Computed density, minimum direct gap and mean nearest-neighbour distance for a set of crystals that contain oxygen

Calculations with rev-vdW-DF2, carried out in VASP, gave the density, minimum direct gap and mean nearest-neighbour distance of 7 crystals that contain oxygen shown in the table. The mean atomic mass was not calculated but followed directly from the formula of each crystal.

| crystal | structure | mean atomic mass (u) | density (g/cm³) | minimum direct gap (eV) | mean nearest-neighbour distance (Å) |
|---|---|---|---|---|---|
| OsO4 | C2/c | 50.8 | 5.3 | 3.15 | 1.72 |
| ZrMo2O8 | C2/m | 37.4 | 4.1 | 3.03 | 1.80 |
| SnPbO2 | Imma | 89.5 | 7.7 | 1.79 | 2.26 |
| BaPbO2 | Pma2 | 94.1 | 7.8 | 1.75 | 2.35 |
| ZnSn3O4 | P4mm | 60.7 | 5.7 | 1.69 | 2.16 |
| SnO | Cmc2_1 | 67.4 | 6.2 | 1.67 | 2.16 |
| TaAlPb2O6 | P4/mmm | 71.8 | 9.7 | 1.50 | 2.09 |

The largest minimum direct gap in the set belonged to OsO4, at 3.15 eV, while TaAlPb2O6 had the smallest minimum direct gap, at 1.50 eV. A tendency was seen for the density to be lower in crystals with a larger minimum direct gap. Compared with ZnSn3O4, SnPbO2 had a larger minimum direct gap (1.79 eV against 1.69 eV) but a higher density (7.7 g/cm³ against 5.7 g/cm³), contrary to the trend. A further exception was found for BaPbO2 and SnO. Although the minimum direct gap of BaPbO2 was larger (1.75 eV vs. 1.67 eV), its density of 7.8 g/cm³ was higher than the 6.2 g/cm³ of SnO. Grouping the crystals showed that the 3 that contain lead had an average minimum direct gap of 1.68 eV, while the remaining ones had an average of 2.38 eV.